This table gives calculated mean nearest-neighbour distance, elastic constant C33, effective hole mass and density for 7 crystals of space group P3m1. The calculations used optB88-vdW and were run in CP2K.

| crystal | mean nearest-neighbour distance (Å) | C33 (GPa) | hole mass (mₑ) | density (g/cm³) |
|---|---|---|---|---|
| Zn3HgSeS3 | 2.410 | 118.7 | 0.3 | 5.211 |
| BaTiS3 | 2.604 | 85.4 | 1.0 | 3.868 |
| ZnPbTe2 | 2.814 | 35.6 | 0.4 | 5.738 |
| Al3BAs2P2 | 2.270 | 201.5 | 0.3 | 3.165 |
| AlInAsP | 2.504 | 134.5 | 0.1 | 4.113 |
| BaZrS3 | 2.697 | 73.8 | 0.9 | 4.157 |
| ZnPbSe2 | 2.622 | 48.5 | 0.5 | 5.723 |

A higher elastic constant C33 tends to go with a smaller mean nearest-neighbour distance, although the relation is not strict. Compared with Zn3HgSeS3, AlInAsP has a higher elastic constant C33 (134.5 GPa versus 118.7 GPa) but a larger mean nearest-neighbour distance (2.504 Å versus 2.410 Å), contrary to the general pattern. Values of the elastic constant C33 extend from 201.5 GPa in the case of Al3BAs2P2 to 35.6 GPa in the case of ZnPbTe2.

It remains open, from calculations like these, whether each crystal can be made. Some of them exist only on paper.